### Electron affinity and band gap for a set of films with (10-10) faces

For this exercise we computed the electron affinity and band gap of 9 films with (10-10) faces with WC, using GPAW 26.7.0, and collected the results in the following table. Before these calculations, all structures were relaxed with a different method, PBE.

```
crystal         crystal structure             film  electron affinity (eV)  band gap (eV)
Na3Sb(10-10)             P6_3/mmc            4.6 Å                     2.4          0.403
CdTe(10-10)                P3_221           13.3 Å                     3.6          1.014
CdSe(10-10)              wurtzite           11.4 Å                     4.6          1.121
GaP(10-10)               wurtzite           10.1 Å                     3.9          1.413
Al6As5P(10-10)               P31m           18.1 Å                     3.8          1.464
ZnTe(10-10)              wurtzite            7.5 Å                     3.6          1.755
ZnS(10-10)               wurtzite           16.7 Å                     4.1          2.041
SiC(10-10)                 P6_3mc  5.4 Å, H-capped                     2.0          3.073
SiO2(10-10)                   R32            4.6 Å                     2.9          3.965
```

The electron affinity ranges from 2.0 eV for SiC(10-10) up to 4.6 eV for CdSe(10-10). For this set of crystals, the band gap neither rises nor falls in any recognisable way with the electron affinity.